Calculated effective hole mass, density, minimum direct gap and volume per atom for crystals of space group Amm2

Each row below is one of 7 crystals of space group Amm2, with its effective hole mass, density, minimum direct gap and volume per atom as calculated by VASP 6.6.1 using r2SCAN.

<table>
<tr><th>crystal</th><th>hole mass (mₑ)</th><th>density (g/cm³)</th><th>minimum direct gap (eV)</th><th>volume per atom (Å³)</th></tr>
<tr><td>Sc2AlIn3N6</td><td>1.6</td><td>6.47</td><td>2.0</td><td>11.7</td></tr>
<tr><td>NaLaHf2O6</td><td>1.4</td><td>7.52</td><td>4.5</td><td>13.6</td></tr>
<tr><td>HfTiAl4O10</td><td>1.1</td><td>4.86</td><td>3.7</td><td>10.6</td></tr>
<tr><td>SnP2H5CI3</td><td>0.8</td><td>3.10</td><td>1.5</td><td>25.9</td></tr>
<tr><td>ScNbPb2O6</td><td>0.6</td><td>7.69</td><td>3.2</td><td>14.0</td></tr>
<tr><td>Zn3CdSeS3</td><td>0.4</td><td>4.62</td><td>1.6</td><td>21.7</td></tr>
<tr><td>MgCd3Se4</td><td>0.4</td><td>4.98</td><td>1.4</td><td>28.3</td></tr>
</table>

There is a general trend in the table for the minimum direct gap to be smaller where the volume per atom is larger. One exception is NaLaHf2O6. Its volume per atom is larger than that of Sc2AlIn3N6 (13.6 Å³ against 11.7 Å³), yet its minimum direct gap is larger (4.5 eV against 2.0 eV). If you split the table, the 3 crystals that contain oxygen come to a mean volume per atom of 12.7 Å³, compared with 21.9 Å³ for the rest.